The table below lists the lattice parameter a, Fermi velocity and density of 8 crystals with the Heusler structure, as calculated with PBE in VASP.

```
crystal,a (Å),mean Fermi velocity (×10⁵ m/s),density (g/cm³)
Li2MgCd,6.6933,9.7,3.34
Al2NiW,6.0647,3.9,8.83
AlIr2W,6.2178,2.6,16.45
LiGa2Au,6.4208,10.4,8.62
Mg2AgAu,6.6208,12.5,8.09
Al2RhIr,6.0194,4.4,10.63
Li2TlAg,6.6123,10.6,7.49
MnTlNi2,6.1356,4.5,10.83
```

In general, a higher density goes together with a smaller lattice parameter a. AlIr2W and Al2NiW form an exception: with density values of 16.45 g/cm³ and 8.83 g/cm³, the lattice parameter a of AlIr2W (6.2178 Å) is larger than that of Al2NiW (6.0647 Å).

The 3 crystals that contain lithium have a mean density of 6.48 g/cm³, while the others have one of 10.97 g/cm³. The density ranges from 3.34 g/cm³ for Li2MgCd to 16.45 g/cm³ for AlIr2W.